We run PBEsol calculations in SIESTA on 12 crystals of space group P2 and collect their lattice parameter b and volume per atom in the table below.

```
crystal	b (Å)	volume per atom (Å³)
Li6SbAsO8	5.9864	9.178
Nb2GaInO8	5.7217	11.445
YScNb2O8	5.3363	11.483
LaTiTaNbO8	5.6867	12.397
ZrHfGe2O8	5.4812	12.440
ZrHf2TiO8	5.5630	13.336
InCu9Sn2	4.6933	14.044
ZrTaMoSi6	6.5921	14.543
ZrTaNbSi6	6.6641	14.923
InAg9Sn2	5.1148	18.421
ZrHfSiO6	6.3825	20.627
Al2Ga2SbAs2P	5.7701	24.032
```

Al2Ga2SbAs2P has the largest volume per atom in the table, 24.032 Å³, and Li6SbAsO8 has the smallest, 9.178 Å³. Knowing the volume per atom of a crystal here tells us little about its lattice parameter b. Among these crystals, 7 contain oxygen. Their volume per atom averages 12.987 Å³, compared with 17.193 Å³ for the others.